This section reports the maximum zone-centre phonon frequency without LO shift and density of 10 crystals of four elements. The values were calculated with MACE, using MACE-MPA-0.

| crystal | max. phonon at Γ, no LO shift (cm⁻¹) | density (g/cm³) |
|---|---|---|
| CoNiSi4Ge2 (Pm) | 353.6 | 5.124 |
| ZrTaV2Si4 (Pmmm) | 362.8 | 6.817 |
| SrCa2Ni3O6 (Cmmm) | 415.6 | 4.817 |
| HfCoNiSi2 (Cccm) | 479.2 | 8.619 |
| MgZn2SnO4 (P3m1) | 534.6 | 5.091 |
| YSc2AlO6 (P4/mmm) | 603.6 | 3.797 |
| HfTiNb2O8 (I-42m) | 674.3 | 6.807 |
| Gd2AlGaO6 (R-3) | 713.0 | 7.654 |
| Ca2HfSnO6 (I4/m) | 783.8 | 6.000 |
| KAlGeO4 (P31c) | 965.8 | 2.987 |

No clear relation between maximum zone-centre phonon frequency without LO shift and density is apparent in this table.